## Band gap and density for a set of crystals that contain oxygen

The table below lists the band gap and density of 15 crystals that contain oxygen, which we calculate with WC in GPAW 26.7.0.

| crystal | band gap (eV) | density (g/cm³) |
|---|---|---|
| GaPO4 (I-4) | 4.5 | 3.0 |
| GaCuO2 (P6_3/mmc) | 0.8 | 6.1 |
| K2TaNbO6 (Imm2) | 2.0 | 5.8 |
| CdO (rock salt) | 0.0 | 8.3 |
| LaGaO3 (cubic perovskite) | 3.3 | 7.2 |
| ZnO (CsCl type) | 0.0 | 7.3 |
| SiO2 (P4_12_12) | 5.6 | 2.2 |
| TiGeO3 (cubic perovskite) | 2.0 | 4.9 |
| LaAgO3 (cubic perovskite) | 0.0 | 7.4 |
| SnO2 (P4_2/mnm) | 1.0 | 6.9 |
| InCuO2 (R-3m) | 0.4 | 6.4 |
| KPH2SO3 (Cm) | 4.6 | 2.2 |
| MgZnO2 (Pmn2_1) | 1.8 | 4.3 |
| KTaO3 (cubic perovskite) | 2.1 | 7.0 |
| LiBO2 (I-42d) | 7.2 | 2.8 |

LaGaO3 and ZnO have nearly the same density, 7.2 g/cm³ and 7.3 g/cm³, but their band gap differs clearly: 3.3 eV against 0.0 eV. The table shows a general tendency for the band gap to decrease as the density increases, although not in every case. LaGaO3 and GaCuO2 go against this tendency: LaGaO3 has the higher density (7.2 g/cm³ against 6.1 g/cm³), yet its band gap is larger (3.3 eV against 0.8 eV). KTaO3 and MgZnO2 form a further exception: KTaO3 has the higher density (7.0 g/cm³ against 4.3 g/cm³), yet its band gap of 2.1 eV is larger than the 1.8 eV of MgZnO2.